### Computed minimum direct gaps for a set of crystals of three elements

The table below lists the minimum direct gaps of 10 crystals of three elements, as calculated with rev-vdW-DF2 in VASP. The structures used here were relaxed beforehand with r2SCAN, a separate method from the one used for the properties. While the other values are calculated, the mean atomic mass is simply obtained from the chemical formula.

| crystal | minimum direct gap (eV) | mean atomic mass (u) |
|---|---|---|
| HfGeO4 (P321) | 3.843 | 52.5 |
| CaMoO4 (I4_1/a) | 3.371 | 33.3 |
| Si2SnO6 (C222) | 3.304 | 30.1 |
| InPO4 (P3_121) | 3.214 | 35.0 |
| RbLaS2 (R-3m) | 2.785 | 72.1 |
| KNaTe (Pnma) | 1.954 | 63.2 |
| HfGeO3 (cubic perovskite) | 1.907 | 59.8 |
| MgZn2Te3 (Cm) | 1.197 | 89.6 |
| Ge2TeSe (Cm) | 0.600 | 88.0 |
| Cd5Te4Se (R3m) | 0.245 | 115.1 |

For most pairs of crystals in the table, the one whose minimum direct gap is larger has the lower mean atomic mass. Not every pair fits the tendency. The minimum direct gap of HfGeO4 (3.843 eV) is larger than that of Si2SnO6 (3.304 eV), but the mean atomic mass of HfGeO4, 52.5 u, is higher than the 30.1 u found for Si2SnO6. Averaged over the 4 crystals that contain tellurium, the minimum direct gap is 0.999 eV. For the rest of the table the mean is 3.071 eV.